**Computed band gap, maximum zone-centre phonon frequency without LO shift and volume per atom across crystals that contain magnesium**

Below are the band gap, maximum zone-centre phonon frequency without LO shift and volume per atom of 10 crystals that contain magnesium. All values come from PBEsol calculations run in the unnamed plane-wave code.

| crystal | structure | band gap (eV) | max. phonon at Γ, no LO shift (cm⁻¹) | volume per atom (Å³) |
|---|---|---|---|---|
| CaMg14Ta | P-6m2 | 0.0 | 277.8 | 22.6 |
| MgCd5Se6 | P3m1 | 0.7 | 291.8 | 27.8 |
| MgScGe | P6_3/mmc | 0.0 | 326.2 | 18.6 |
| MgZn3O4 | Cm | 1.2 | 543.6 | 11.8 |
| Mg2ZnCdO4 | P4/mmm | 0.2 | 548.7 | 10.6 |
| MgZn3O4 | P-4m2 | 1.1 | 593.3 | 11.8 |
| LaMg | CsCl type | 0.0 | 203.9 | 29.8 |
| MgH2 | Pbcn | 3.4 | 1453.6 | 9.8 |
| Sr2MgB2S6 | C2/m | 1.5 | 862.4 | 20.5 |
| MgPb3O4 | P4/mmm | 0.0 | 580.3 | 16.8 |

Ranked by volume per atom, LaMg stands at the top with 29.8 Å³ and MgH2 at the bottom with 9.8 Å³. Crystals with a higher maximum zone-centre phonon frequency without LO shift mostly have a smaller volume per atom, though not in every case. Against this trend, Sr2MgB2S6 has a higher maximum zone-centre phonon frequency without LO shift than MgZn3O4 (Cm) (862.4 cm⁻¹ and 543.6 cm⁻¹), but its volume per atom of 20.5 Å³ is larger than the 11.8 Å³ of MgZn3O4 (Cm). Averaged over the 3 crystals that contain zinc, the volume per atom is 11.4 Å³, compared with 20.8 Å³ for all others. As is usual for PBEsol, the band gaps here are likely smaller than measured ones.